**Crystals of space group C2 that contain tellurium: lattice parameter c and Poisson's ratio**

The table lists lattice parameter c and Poisson's ratio for 10 crystals of space group C2 that contain tellurium. All values are calculated with PET-MAD-S 1.6+D3(BJ) in UPET 0.3.1.

| crystal | c (Å) | Poisson's ratio |
|---|---|---|
| ZnCd2Te3 | 9.01 | 0.335 |
| Cd2Cu3AgGe2Te8 | 8.78 | 0.339 |
| Zn2Cd4Te3S3 | 8.53 | 0.348 |
| Zn2Cd4TeS5 | 8.14 | 0.357 |
| Cd2CuAg3Ge2Te8 | 8.89 | 0.361 |
| Al2Ag2TeSe3 | 6.13 | 0.362 |
| Mg2Cd3HgTe6 | 6.48 | 0.368 |
| In2Ag2Te3Se | 6.36 | 0.376 |
| Mg2CdHg3Te6 | 6.50 | 0.380 |
| In2Ag2TeSe3 | 6.27 | 0.390 |

Of all entries, ZnCd2Te3 has the largest lattice parameter c and Al2Ag2TeSe3 the smallest lattice parameter c, with 9.01 Å and 6.13 Å. On the whole, the higher the Poisson's ratio, the smaller the lattice parameter c. An exception is Mg2CdHg3Te6: its Poisson's ratio is higher than that of Al2Ag2TeSe3 (0.380 against 0.362), yet its lattice parameter c is larger (6.50 Å against 6.13 Å).